Using r2SCAN in VASP, density of states near the Fermi level, surface energy and work function were calculated for 19 films with (010) faces, and the table gives the results.

| crystal | crystal structure | film | DOS within 0.2 eV of the Fermi level (states/eV per atom) | surface energy (J/m²) | work function (eV) |
|---|---|---|---|---|---|
| ZnNiS4(010) | P2_1/c | 8.6 Å | 0.460 | 0.33 | 4.923 |
| TaW3Mo(010) | Fmm2 | 6.7 Å | 0.830 | 3.32 | 4.862 |
| AlWO4(010) | P2_1/c | 9.0 Å | 0.396 | 1.19 | 4.793 |
| NiPt3Si4(010) | P2_1/m | 5.3 Å | 0.425 | 1.63 | 4.762 |
| TiAl5Ru6(010) | Cmmm | 6.3 Å | 0.826 | 2.41 | 4.707 |
| ZrHfCo4Si4(010) | C2/m | 5.5 Å | 0.925 | 2.80 | 4.537 |
| WMo2(010) | Fmmm | 4.4 Å | 0.932 | 3.03 | 4.483 |
| NiPdSiGe(010) | Pmc2_1 | 17.8 Å | 0.409 | 1.74 | 4.280 |
| Ti2SiGe(010) | C2/m | 9.1 Å | 0.817 | 1.63 | 4.143 |
| TiNbB2(010) | Amm2 | 4.9 Å | 0.916 | 3.74 | 3.956 |
| ZrGa2(010) | Cmmm | 19.2 Å | 0.356 | 1.26 | 3.953 |
| In2Pd(010) | I4/mmm | 3.7 Å | 0.485 | 0.70 | 3.800 |
| TiNb2N3(010) | Cmcm | 15.3 Å | 0.405 | 2.21 | 3.712 |
| ZrNi(010) | Cmcm | 9.9 Å | 0.771 | 1.64 | 3.690 |
| TiSi(010) | Cmmm | 12.3 Å | 0.636 | 1.19 | 3.541 |
| Hf4CN(010) | Cmmm | 7.5 Å | 0.720 | 2.35 | 3.490 |
| ThReB4(010) | Cmmm | 4.8 Å | 0.774 | 2.50 | 3.266 |
| Zr2Hf3N5(010) | Immm | 4.5 Å | 0.445 | 1.63 | 2.717 |
| ZrHfTiN3(010) | Imm2 | 8.9 Å | 0.435 | 1.60 | 2.145 |

WMo2(010) shows the highest density of states near the Fermi level here (0.932 states/eV per atom), ZrGa2(010) the lowest (0.356 states/eV per atom). In most cases, the density of states near the Fermi level is higher where the surface energy is higher.

TiNb2N3(010) runs against this: its surface energy is higher than that of TiSi(010) (2.21 J/m² against 1.19 J/m²), yet its density of states near the Fermi level, 0.405 states/eV per atom, is lower than the 0.636 states/eV per atom of TiSi(010). For NiPt3Si4(010) and ZrNi(010), similar values of surface energy, 1.63 J/m² and 1.64 J/m², come with distinct values of density of states near the Fermi level, 0.425 states/eV per atom and 0.771 states/eV per atom.